The formation energy, band gap and lattice parameter c listed here for 15 crystals of space group R3 are calculated values (SCAN, VASP).

| crystal | formation energy (eV/atom) | band gap (eV) | c (Å) |
|---|---|---|---|
| Sc3BiO6 | −3.20 | 3.3 | 14.421 |
| YAl3O6 | −3.48 | 5.9 | 13.151 |
| Sc2AlBiO6 | −3.05 | 3.2 | 13.952 |
| KLiTaNbO6 | −2.79 | 3.2 | 13.990 |
| LiTaNbAgO6 | −2.46 | 2.5 | 13.954 |
| ScAlBi2O6 | −2.43 | 3.3 | 13.840 |
| LuAl3O6 | −3.46 | 5.9 | 13.197 |
| Si13Sn | 0.04 | 0.8 | 9.534 |
| Si13C | 0.05 | 0.9 | 9.127 |
| ScAl2BiO6 | −2.92 | 3.3 | 13.168 |
| Si13Ge | 0.00 | 0.8 | 9.428 |
| NaLiTaNbO6 | −2.81 | 3.7 | 13.859 |
| LiTaNbHO6 | −2.42 | 3.3 | 14.201 |
| Al3BiO6 | −2.72 | 3.1 | 13.361 |
| Al3InO6 | −2.97 | 4.4 | 13.286 |

The formation energy is highest for Si13C (0.05 eV/atom) and lowest for YAl3O6 (−3.48 eV/atom). In this table, a higher formation energy usually comes with a smaller band gap. Not every pair fits. Although the formation energy of ScAlBi2O6 is higher than that of Sc2AlBiO6 (−2.43 eV/atom, −3.05 eV/atom), its band gap, 3.3 eV, is larger than the 3.2 eV of Sc2AlBiO6. Compared with KLiTaNbO6, LiTaNbHO6 too combines a higher formation energy (−2.42 eV/atom against −2.79 eV/atom) with a larger band gap (3.3 eV against 3.2 eV). If the table is split, the 12 crystals that contain oxygen come to a mean formation energy of −2.89 eV/atom, the rest to 0.03 eV/atom.

Such calculations cannot tell whether all of these crystals can be prepared. Some of them are known only on paper.